## Table of crystals that contain oxygen with effective electron mass and formation energy

This table holds effective electron mass and formation energy of 8 crystals that contain oxygen. None of it is measured. I calculated everything with PBEsol in VASP 6.6.1.

| crystal | structure | electron mass (mₑ) | formation energy (eV/atom) |
|---|---|---|---|
| CaSn2PbO6 | P4/mmm | 0.24 | -1.83 |
| MgZn4O5 | P3m1 | 0.19 | -1.73 |
| NaLiTa2Ge2O10 | C2 | 0.64 | -2.37 |
| HfSi4Ge3O16 | P1 | 0.65 | -2.48 |
| MgZn7O8 | Amm2 | 0.16 | -1.63 |
| CsK3Ag4O4 | Imm2 | 0.54 | -0.80 |
| SiCO4 | P2_1 | 0.59 | -1.88 |
| NbAsO4 | Pnna | 1.09 | -2.11 |

The formation energy ranges from -2.48 eV/atom for HfSi4Ge3O16 to -0.80 eV/atom for CsK3Ag4O4. The effective electron mass and the formation energy tend to move in opposite directions here. One exception: CsK3Ag4O4 has a larger effective electron mass than MgZn4O5, 0.54 mₑ against 0.19 mₑ, but its formation energy is higher, -0.80 eV/atom against -1.73 eV/atom.